Crystals of space group P4/mmm: transverse speed of sound and shear modulus

This entry lists 16 crystals of space group P4/mmm together with their transverse speed of sound and shear modulus, which I obtained from PET-MAD-S 1.6 calculations in UPET 0.3.1.

```
crystal	transverse speed of sound (km/s)	shear modulus (GPa)
GeSnTeS	2.32	29.72
TiIr2W	2.33	92.56
CsNaF2	1.94	13.72
K2ClF	2.53	13.54
TiAl	4.29	71.11
TaW2Mo3	2.63	99.32
MgCdO2	3.49	74.03
CsWN2F	3.67	113.28
NbMo3	2.82	77.50
ZrHfB2	3.36	94.60
ZnSnTe2	2.05	27.35
In2Ru	2.58	57.16
K2TaSbO6	4.52	127.88
WMoO6	4.51	116.20
ZrNbN2	3.50	93.65
Ti3NbN4	4.57	128.40
```

On the whole, the transverse speed of sound is higher where the shear modulus is higher. Compare TaW2Mo3 with TiAl: the first has the higher shear modulus (99.32 GPa against 71.11 GPa) and still the lower transverse speed of sound (2.63 km/s against 4.29 km/s). A similar shear modulus does not mean a similar transverse speed of sound here: TiIr2W has 92.56 GPa and 2.33 km/s, ZrNbN2 has 93.65 GPa and 3.50 km/s.